Table of volume per atom and density for crystals of space group R-3m that contain tungsten

I calculated the volume per atom and density of 9 crystals of space group R-3m that contain tungsten with PBEsol, using VASP, and the values are collected in the table below. The column with the mean atomic mass is taken from the formula, not from the calculations.

\begin{tabular}{lrrr}
\hline
crystal & volume per atom (Å³) & mean atomic mass (u) & density (g/cm³) \\
\hline
WB2 & 9.1 & 68.5 & 12.537 \\
Ta2W4Mo & 16.1 & 170.5 & 17.555 \\
RuW & 14.6 & 142.5 & 16.182 \\
MnW & 13.6 & 119.4 & 14.565 \\
NbW4 & 15.9 & 165.7 & 17.307 \\
NbW & 17.0 & 138.4 & 13.542 \\
TiCo4W & 11.7 & 77.9 & 11.075 \\
NaWO2 & 10.3 & 59.7 & 9.628 \\
NiRuW4 & 16.5 & 149.2 & 15.018 \\
\hline
\end{tabular}

There is a loose tendency for crystals with a higher mean atomic mass to have a larger volume per atom too. One case that goes against this is NbW4 and NbW: NbW4 has the higher mean atomic mass of the two (165.7 u against 138.4 u), yet its volume per atom of 15.9 Å³ is smaller than the 17.0 Å³ of NbW. The spread in volume per atom is set by NbW, at 17.0 Å³, and WB2, at 9.1 Å³.